### Crystals that contain gallium and their computed minimum direct gaps

Calculations with MS2 in GPAW supply the minimum direct gaps of 13 crystals that contain gallium, and the table collects the results. The structures used here were not relaxed with the same method but had been relaxed beforehand with PBE. While the other values are calculated, the mean atomic mass simply follows from the chemical formula of each crystal.

| crystal | structure | mean atomic mass (u) | minimum direct gap (eV) |
|---|---|---|---|
| LuAl2GaO6 | R3 | 39.47 | 4.0 |
| LiGaO2 | Pna2_1 | 27.17 | 3.5 |
| GaAlN2 | R3m | 31.18 | 2.7 |
| Y2GaInO6 | P-6m2 | 45.83 | 2.7 |
| AlGa2P3 | Imm2 | 43.23 | 2.3 |
| GaAlP2 | R3m | 39.66 | 2.3 |
| LiGaTe2 | I-42d | 82.97 | 2.0 |
| Ga2AsP | P-4m2 | 61.34 | 1.3 |
| Ga4B3P7 | Cm | 37.72 | 1.1 |
| GaIn3P4 | P-43m | 67.26 | 1.1 |
| Ga4As3P | P-43m | 66.83 | 1.0 |
| GaIn3S6 | R3 | 60.65 | 0.8 |
| GaAs | zinc blende | 72.32 | 0.5 |

On the whole, the minimum direct gap and the mean atomic mass move in opposite directions: where the minimum direct gap is larger, the mean atomic mass is mostly lower, with some exceptions. A counterexample is provided by LiGaTe2, whose minimum direct gap of 2.0 eV is larger than the 0.8 eV of GaIn3S6, while its mean atomic mass (82.97 u) is nevertheless higher than the 60.65 u of GaIn3S6. The same reversal appears when Y2GaInO6 is compared with Ga4B3P7. The minimum direct gap of Y2GaInO6, 2.7 eV, is larger than that of Ga4B3P7, 1.1 eV, whereas the mean atomic mass of Y2GaInO6 is higher, at 45.83 u against 37.72 u. A mean minimum direct gap of 3.4 eV is found for the 3 crystals that contain oxygen, against 1.5 eV for all the rest.